Summary of calculated density of states near the Fermi level, change in volume per atom and distance to the site's neighbours in point defects in crystals that contain nitrogen

This table covers 13 point defects in crystals that contain nitrogen. The density of states near the Fermi level, change in volume per atom and distance to the site's neighbours shown for each were computed with r2SCAN, and the runs were done in VASP.

| crystal | crystal structure | defect | DOS within 0.4 eV of the Fermi level (states/eV per atom) | change in volume (%) | mean distance to neighbours (Å) |
|---|---|---|---|---|---|
| Fe2N | P-31m | C-doped, cell of 27 atoms | 0.60 | -1.1 | 1.97 |
| Al2PN | R-3m | 25% C | 0.16 | 0.0 | 2.10 |
| Hf2Ti5N7 | C2/m | 14.3% C | 0.37 | 0.9 | 2.15 |
| TiMoN2 | P-6 | 11.1% Nb | 0.16 | 0.4 | 2.15 |
| TaN | WC type | 12.5% Nb | 0.05 | 0.1 | 2.24 |
| YSc2N3 | P-3m1 | Hf-doped, cell of 24 atoms | 0.09 | -0.4 | 2.25 |
| ZrHf5N6 | P-6m2 | 5.56% B | 0.23 | 1.1 | 2.29 |
| Al3Ga3PN5 | P3m1 | S-doped, cell of 36 atoms | 0.12 | 4.2 | 2.32 |
| Hf4C3N | Pm-3m | 12.5% Y | 0.14 | 3.1 | 2.39 |
| HfTi2CN2 | I4/mmm | Se-doped, cell of 30 atoms | 0.35 | 5.9 | 2.47 |
| Nb3Mo3C5N | P31m | 11.1% Bi | 0.43 | 2.0 | 2.47 |
| Zr2NbCN2 | Imm2 | Cl-doped, cell of 30 atoms | 0.34 | 3.5 | 2.55 |
| In2PN | R3m | S-doped, cell of 28 atoms | 0.08 | 4.0 | 2.67 |

The distance to the site's neighbours and the change in volume per atom tend to move in the same direction here, so crystals with a larger distance to the site's neighbours generally have a larger change in volume per atom. Compare Hf-doped YSc2N3 and Hf2Ti5N7 with 14.3% C. The distance to the site's neighbours is larger for Hf-doped YSc2N3 (2.25 Å against 2.15 Å), but the change in volume per atom of Hf-doped YSc2N3 is smaller (-0.4 % against 0.9 %), contrary to the trend. The change in volume per atom spans from -1.1 % for C-doped Fe2N to 5.9 % for Se-doped HfTi2CN2.